This table gives calculated elastic constant C33, elastic constant C11 and elastic constant C13 for 9 crystals of space group I-4 that contain arsenic. All values come from GFN1-xTB calculations that we run in tblite.

```
crystal,C33 (GPa),C11 (GPa),C13 (GPa)
In5As4P,69.48,72.8,48.6
In4As2PN,74.60,80.0,51.2
Ga4InAs5,85.98,90.4,47.2
Ga5As4P,86.76,93.4,44.4
Al4GaAs5,88.83,95.8,52.8
Ga4InAs4P,90.38,95.1,48.9
Al4GaAs4P,93.27,99.6,52.2
Al4SbAsP2,96.63,98.0,58.5
Al4GaAsP4,102.47,110.2,53.2
```

The elastic constant C11 and the elastic constant C33 mostly rise together: a higher elastic constant C11 usually comes with a higher elastic constant C33. Compared with Ga4InAs4P, Al4GaAs5 goes against the trend. It has a higher elastic constant C11, 95.8 GPa instead of 95.1 GPa, and still its elastic constant C33 of 88.83 GPa is lower than the 90.38 GPa of Ga4InAs4P. For the elastic constant C11, we find a mean of 84.6 GPa among the 4 crystals that contain indium and a mean of 99.4 GPa among the others. Of all the crystals here, Al4GaAsP4 shows the highest elastic constant C11, at 110.2 GPa, while In5As4P shows the lowest elastic constant C11, at 72.8 GPa.